Calculated values of the formation energy, mean nearest-neighbour distance and density for 8 crystals that contain cobalt are summarized below. The calculations used PBE as implemented in CP2K 2026.2.

```
crystal        structure  formation energy (eV/atom)  mean nearest-neighbour distance (Å)  density (g/cm³)
Co2W2CS           Pmn2_1                       0.159                               2.0238             12.7
HfTa2NbCo6Ge2       P3m1                      -0.314                               2.5138             11.7
Zr2CoCuSn2          P3m1                      -0.394                               2.6693              7.8
ZrCo3B2           P6/mmm                      -0.570                               2.1821              7.8
HfCoNiSi2          I-4m2                      -0.738                               2.3834              8.6
HfCoPtSi2          I-4m2                      -0.742                               2.4347             11.1
CdCo2O4           spinel                      -1.064                               1.9785              6.4
Na2AlCoO4           C2/m                      -1.907                               2.0409              4.2
```

Among these crystals, Co2W2CS has the highest formation energy, 0.159 eV/atom, and Na2AlCoO4 the lowest, -1.907 eV/atom. A higher formation energy is mostly accompanied by a higher density in this set, though not in every case. Compared with HfCoPtSi2, Zr2CoCuSn2 has a higher formation energy (-0.394 eV/atom versus -0.742 eV/atom) but a density that is lower (7.8 g/cm³ versus 11.1 g/cm³), contrary to the general tendency.